**Effective hole mass and band gap across crystals that contain vanadium**

For 7 crystals that contain vanadium, effective hole mass and band gap were calculated with PBEsol, using GPAW. The results are tabulated below. The crystal structures used here had been relaxed with PBE. The mass column is derived from the formula alone.

| crystal | structure | hole mass (mₑ) | band gap (eV) | mean atomic mass (u) |
|---|---|---|---|---|
| VCu3Se3S | R3m | 0.60 | 0.762 | 64 |
| LiVS3 | R3c | 0.65 | 0.362 | 31 |
| VCu3SeS3 | R3m | 0.69 | 0.883 | 52 |
| NaLiNbVS6 | R3 | 0.85 | 0.674 | 37 |
| LuYV2O8 | I-4 | 2.16 | 2.541 | 41 |
| Ta2NbVO10 | Pm | 2.41 | 1.506 | 48 |
| VGaO4 | Pmc2_1 | 2.57 | 1.321 | 31 |

The table shows a tendency for band gap to follow effective hole mass. Crystals with a larger effective hole mass mostly have a larger band gap. The tendency does not hold for VGaO4 and LuYV2O8. Despite a larger effective hole mass (2.57 mₑ against 2.16 mₑ), VGaO4 has a smaller band gap, 1.321 eV against 2.541 eV. Mean effective hole mass: 0.70 mₑ for the 4 crystals that contain sulfur, 2.38 mₑ for the rest.

Band gaps from PBEsol are usually smaller than measured ones.